The minimum direct gap, formation energy and mean nearest-neighbour distance shown below were computed for 7 crystals of space group R3m that contain antimony using LDA in CP2K 2026.2. Note that the mean atomic mass is determined by the composition, not by the calculations.

```json
[
  {"crystal": "Al4Sb2AsP", "minimum direct gap (eV)": 0.6, "mean atomic mass (u)": 57.2, "formation energy (eV/atom)": -0.323, "mean nearest-neighbour distance (Å)": 2.47},
  {"crystal": "Al3GaInSb5", "minimum direct gap (eV)": 0.2, "mean atomic mass (u)": 87.4, "formation energy (eV/atom)": -0.155, "mean nearest-neighbour distance (Å)": 2.65},
  {"crystal": "Al4GaSb5", "minimum direct gap (eV)": 0.7, "mean atomic mass (u)": 78.6, "formation energy (eV/atom)": -0.187, "mean nearest-neighbour distance (Å)": 2.64},
  {"crystal": "ScBi2SbSe6", "minimum direct gap (eV)": 0.3, "mean atomic mass (u)": 105.9, "formation energy (eV/atom)": -0.636, "mean nearest-neighbour distance (Å)": 2.79},
  {"crystal": "Al4InSb5", "minimum direct gap (eV)": 0.9, "mean atomic mass (u)": 83.2, "formation energy (eV/atom)": -0.167, "mean nearest-neighbour distance (Å)": 2.65},
  {"crystal": "ScBi2SbS6", "minimum direct gap (eV)": 0.6, "mean atomic mass (u)": 77.7, "formation energy (eV/atom)": -0.777, "mean nearest-neighbour distance (Å)": 2.66},
  {"crystal": "ScBi2SbTe6", "minimum direct gap (eV)": 0.4, "mean atomic mass (u)": 135.0, "formation energy (eV/atom)": -0.438, "mean nearest-neighbour distance (Å)": 2.99}
]
```

The largest mean nearest-neighbour distance in the table belongs to ScBi2SbTe6 (2.99 Å), and the smallest to Al4Sb2AsP (2.47 Å). In most cases, a crystal with a higher mean atomic mass than another also has a larger mean nearest-neighbour distance. An example of an exception is provided by Al3GaInSb5 and ScBi2SbS6. The mean atomic mass is higher for Al3GaInSb5 (87.4 u) than for ScBi2SbS6 (77.7 u), but the mean nearest-neighbour distance is smaller for Al3GaInSb5, at 2.65 Å against 2.66 Å.